**Films that contain titanium: surface energy, mean nearest-neighbour distance and work function**

Calculated values of surface energy, mean nearest-neighbour distance and work function for 15 films that contain titanium follow. All runs used LDA in Quantum ESPRESSO.

```
crystal        crystal structure    film  surface energy (J/m²)  mean nearest-neighbour distance (Å)  work function (eV)
TiAl2(010)                  Cmmm  12.0 Å                  1.819                                2.678               4.483
Ti3O5(001)                  Cmcm  14.6 Å                  1.340                                1.884               3.493
HfTi5N6(100)                C2/m   4.5 Å                  3.367                                1.992               3.639
TiNiGe(100)                 Pnma   9.2 Å                  2.692                                2.331               3.211
ZrTi4N5(110)              I4/mmm   6.4 Å                  1.584                                2.037               3.017
Ti2CN(11-20)                R-3m   4.5 Å                  3.887                                2.052               4.119
TiMoN2(10-10)              P-3m1   9.7 Å                  2.432                                2.064               4.505
TiNiCu(110)                 I4mm   8.7 Å                  2.119                                2.403               4.806
TiSi2(001)                  Fddd   4.2 Å                  2.161                                2.455               4.238
Ti2N(001)               I4_1/amd  10.9 Å                  2.326                                2.021               3.796
HfTiN2(010)                 C2/m   7.7 Å                  3.257                                2.047               3.686
TiMo(010)                   Cmmm  13.8 Å                  2.529                                2.613               4.916
TiClF(11-20)            P6_3/mmc   4.0 Å                  0.383                                2.081               4.418
ZrTiSi4(010)                Pmmn   5.4 Å                  1.976                                2.481               4.602
TiRu(110)              CsCl type   6.4 Å                  3.022                                2.568               4.890
```

TiAl2(010) has the largest mean nearest-neighbour distance in the table (2.678 Å), and Ti3O5(001) has the smallest (1.884 Å). Where the work function is larger, the mean nearest-neighbour distance is mostly larger as well. Compare Ti2N(001) and TiNiGe(100): the work function is 3.796 eV against 3.211 eV, the mean nearest-neighbour distance 2.021 Å against 2.331 Å, so Ti2N(001) combines a larger work function with a mean nearest-neighbour distance that is smaller. For TiAl2(010) and TiMoN2(10-10), the work function is close (4.483 eV, 4.505 eV), while the mean nearest-neighbour distance is not (2.678 Å, 2.064 Å).